### Calculated mean nearest-neighbour distance and formation energy for crystals that contain aluminium

Calculations with MACE-MPA-0 in MACE were carried out for 12 crystals that contain aluminium. The table lists the resulting mean nearest-neighbour distance and formation energy.

| crystal | structure | mean nearest-neighbour distance (Å) | formation energy (eV/atom) |
|---|---|---|---|
| Al6Sb3As2P | P31m | 2.49 | −0.306 |
| TaMn2Al | Heusler | 2.60 | −0.341 |
| ScAlGa2N4 | Cm | 2.06 | −0.763 |
| Pr2TiAlO6 | R-3 | 2.02 | −3.327 |
| Al5Sb2As3 | C2 | 2.52 | −0.335 |
| Al2GaInAs3P | Amm2 | 2.48 | −0.378 |
| Al3GaSb4 | P3m1 | 2.69 | −0.170 |
| Al2Ni3Cu | P4/mmm | 2.47 | −0.457 |
| AlB4N5 | R3m | 1.57 | −1.031 |
| TiAl2 | Cmmm | 2.72 | −0.430 |
| Al3AsN2 | P3m1 | 1.99 | −0.889 |
| AlCl3 | ReO3 type | 2.35 | −1.369 |

Of all entries, Al3GaSb4 had the highest formation energy (−0.170 eV/atom) and Pr2TiAlO6 the lowest (−3.327 eV/atom). As a rule, where the formation energy was higher, the mean nearest-neighbour distance was larger too. The trend did not hold for Al6Sb3As2P compared with TiAl2. Although Al6Sb3As2P had the higher formation energy (−0.306 eV/atom versus −0.430 eV/atom), its mean nearest-neighbour distance (2.49 Å) was smaller than that of TiAl2 (2.72 Å).